## Computed outward shift of the neighbours, maximum shift of a host atom and density of states near the Fermi level for point defects in crystals that contain carbon

For 12 point defects in crystals that contain carbon, I calculated the outward shift of the neighbours, maximum shift of a host atom and density of states near the Fermi level with PBEsol as implemented in GPAW. The results are collected in the following table.

```
crystal	crystal structure	defect	mean outward shift of neighbours (Å)	max. shift of a host atom (Å)	DOS within 0.4 eV of the Fermi level (states/eV per atom)
Si2GeC	P-4m2	C vacancy, cell of 31 atoms	-0.211	0.3	0.289
Ti4AlAsC2	P-6m2	Al-on-As antisite, cell of 32 atoms	0.056	0.1	0.428
Ge7C	P-43m	Ge vacancy (next to 1 C), cell of 31 atoms	0.350	0.4	0.280
YCI	–	I vacancy, sheet, cell of 23 atoms	0.118	0.1	0.286
Ge6SnC	P3m1	Ge vacancy (site 6 of 6), cell of 31 atoms	-0.198	0.6	0.154
ZrTa2C3	P2/m	Ta vacancy (site 1 of 3), cell of 23 atoms	0.090	0.1	0.238
Hf2InC	P6_3/mmc	In vacancy, cell of 31 atoms	-0.005	0.0	0.382
Si2Ge5C	P3m1	Ge vacancy (site 3 of 5), cell of 31 atoms	0.250	0.5	0.187
Nb2SnC	P6_3/mmc	C-on-Sn antisite, cell of 32 atoms	-0.034	0.1	0.469
SiGe5C2	P3m1	C vacancy (site 2 of 2), cell of 31 atoms	-0.282	1.4	0.199
Si3Ge2C	P3m1	Si vacancy (next to 1 C), cell of 23 atoms	0.221	0.4	0.240
Si4GeSn2C5	Cm	Si vacancy (site 4 of 4), cell of 23 atoms	0.534	1.0	0.198
```

Looking at the maximum shifts of a host atom and densities of states near the Fermi level together, a larger maximum shift of a host atom is mostly accompanied by a lower density of states near the Fermi level. This does not hold for the C vacancy in Si2GeC and the Ta vacancy in ZrTa2C3. Although the maximum shift of a host atom of the C vacancy in Si2GeC is larger (0.3 Å compared with 0.1 Å), its density of states near the Fermi level of 0.289 states/eV per atom is higher than the 0.238 states/eV per atom of the Ta vacancy in ZrTa2C3.

Another exception concerns the C-on-Sn antisite in Nb2SnC and the In vacancy in Hf2InC. Although the maximum shift of a host atom of the C-on-Sn antisite in Nb2SnC is larger (0.1 Å compared with 0.0 Å), its density of states near the Fermi level (0.469 states/eV per atom) is higher than that of the In vacancy in Hf2InC (0.382 states/eV per atom). The C vacancy in SiGe5C2 has the largest maximum shift of a host atom in the table, at 1.4 Å, while the smallest maximum shift of a host atom, 0.0 Å, belongs to the In vacancy in Hf2InC. I find a mean maximum shift of a host atom of 0.7 Å for the 7 crystals that contain germanium, and 0.1 Å for the rest.